**Table of minimum direct gaps for crystals of space group Cmcm**

The data set covers 13 crystals of space group Cmcm. Their minimum direct gaps are computed values, from PBE calculations run in GPAW. Geometry relaxation was done separately with r2SCAN, and the resulting structures were used as they stood. The column giving mean atomic mass is obtained from each formula and is not an outcome of the calculations.

```
crystal   minimum direct gap (eV)  mean atomic mass (u)
InBr                         1.34                  97.4
LiI                          4.23                  66.9
CsAuSe                       1.95                 136.3
TlI                          2.06                 165.6
SnPbO3                       2.05                  74.8
SrBiIO2                      3.28                  91.1
CsCu2I3                      2.14                 106.8
Al2SiO5                      5.83                  20.3
TlBr                         2.08                 142.1
CsCu2Cl3                     1.93                  61.1
NaCu2Br3                     1.46                  65.0
CsCu2Br3                     1.47                  83.3
SrSnO3                       2.48                  50.9
```

There is no discernible trend connecting mean atomic mass with minimum direct gap in this set. The values of minimum direct gap span from 1.34 eV (InBr) up to 5.83 eV (Al2SiO5).